### Table of Young's modulus, density, lattice parameter a and bulk modulus for crystals of space group Pmm2 that contain germanium

Calculated values, SevenNet-l3i5 in SevenNet: Young's modulus, density, lattice parameter a and bulk modulus for 8 crystals of space group Pmm2 that contain germanium, one row per crystal.

\begin{tabular}{lrrrr}
\hline
crystal & Young's modulus (GPa) & density (g/cm³) & a (Å) & bulk modulus (GPa) \\
\hline
Co6Si5Ge & 165.16 & 6.90 & 2.7933 & 173 \\
CoNiSiGe & 125.63 & 7.36 & 2.9334 & 166 \\
Si7Ge & 117.97 & 2.69 & 3.8897 & 89 \\
SiGe & 100.29 & 3.82 & 3.9546 & 79 \\
Ge7Pb & 52.76 & 5.73 & 4.1136 & 53 \\
La2MnCoSiGe & 56.91 & 6.62 & 4.1582 & 57 \\
GaCu6Ge & 71.34 & 8.58 & 4.2540 & 130 \\
AlCu6Ge & 87.77 & 7.93 & 4.2582 & 136 \\
\hline
\end{tabular}

- Of all rows, Co6Si5Ge shows the highest Young's modulus, at 165.16 GPa. The lowest Young's modulus belongs to Ge7Pb, at 52.76 GPa.
- Where the Young's modulus is higher, the bulk modulus is usually higher too. The rule is not strict.
- One exception is Si7Ge: its Young's modulus is higher than that of AlCu6Ge (117.97 GPa against 87.77 GPa), yet its bulk modulus is lower (89 GPa against 136 GPa).